## Maximum atomic spin moment and maximum gap near the Fermi level of point defects in crystals that contain lithium

This entry recorded the maximum atomic spin moment and maximum gap near the Fermi level of 7 point defects in crystals that contain lithium. All values were calculated at the PBEsol level with SIESTA 5.4.2. The crystal structures had been relaxed beforehand with r2SCAN.

```
crystal    crystal structure                               defect  max. spin moment of an atom (μB)  max. gap near the Fermi level (eV)
Li2MnN2                P-3m1          N vacancy, cell of 44 atoms                             2.692                               0.294
LiCr3O8                 Pnnm           Mg-doped, cell of 48 atoms                             2.607                               0.625
LiBiO3                   R3c           Hf-doped, cell of 40 atoms                             0.133                               0.813
LiNbO3                   R3c           Rh-doped, cell of 40 atoms                             0.919                               1.365
LiV2O5                  Pnma           Mo-doped, cell of 32 atoms                             1.240                               1.749
LiH2N                    I-4          N vacancy, cell of 31 atoms                             0.124                               2.655
CaLi2SiO4              I-42m  Ca-on-Li antisite, cell of 32 atoms                             0.280                               4.933
```

Crystals with a larger maximum gap near the Fermi level tended to have a smaller maximum atomic spin moment. An exception was Mo-doped LiV2O5: its maximum gap near the Fermi level of 1.749 eV was larger than the 0.813 eV of Hf-doped LiBiO3, yet its maximum atomic spin moment, 1.240 μB, was larger than that of Hf-doped LiBiO3, 0.133 μB.